**A table of density of states near the Fermi level and lattice parameter a for crystals of space group Fmmm that contain tungsten**

Here we have 18 crystals of space group Fmmm that contain tungsten, and for each one the table lists the density of states near the Fermi level and lattice parameter a, all calculated with PBE in VASP.

| crystal | DOS within 0.2 eV of the Fermi level (states/eV per atom) | a (Å) |
|---|---|---|
| NbW2 | 0.457 | 3.209 |
| TiW2 | 1.008 | 3.172 |
| NbW2Si6 | 0.277 | 4.592 |
| Nb2W3 | 0.546 | 3.215 |
| W5Mo2 | 0.496 | 3.178 |
| Al3W2 | 0.479 | 3.339 |
| Ti3W4 | 1.214 | 3.167 |
| TaW2Si6 | 0.266 | 4.596 |
| VW2Si6 | 0.320 | 4.532 |
| TiW6 | 0.620 | 3.183 |
| Ta2W3 | 0.593 | 3.215 |
| VW4 | 0.463 | 3.152 |
| Mg3W2 | 0.481 | 3.462 |
| W2MoSi6 | 0.083 | 4.563 |
| W2Mo | 0.520 | 3.176 |
| W3Mo4 | 0.570 | 3.173 |
| NbW2Mo2 | 0.488 | 3.192 |
| TaW2 | 0.462 | 3.215 |

Broadly, crystals with a larger lattice parameter a have a lower density of states near the Fermi level, though not every pair follows this. One exception is Ta2W3 against VW4: Ta2W3 has the larger lattice parameter a (3.215 Å against 3.152 Å), yet its density of states near the Fermi level is higher, 0.593 states/eV per atom against 0.463 states/eV per atom. On average, the 3 crystals that contain titanium come to a density of states near the Fermi level of 0.947 states/eV per atom, while the remaining crystals average 0.433 states/eV per atom.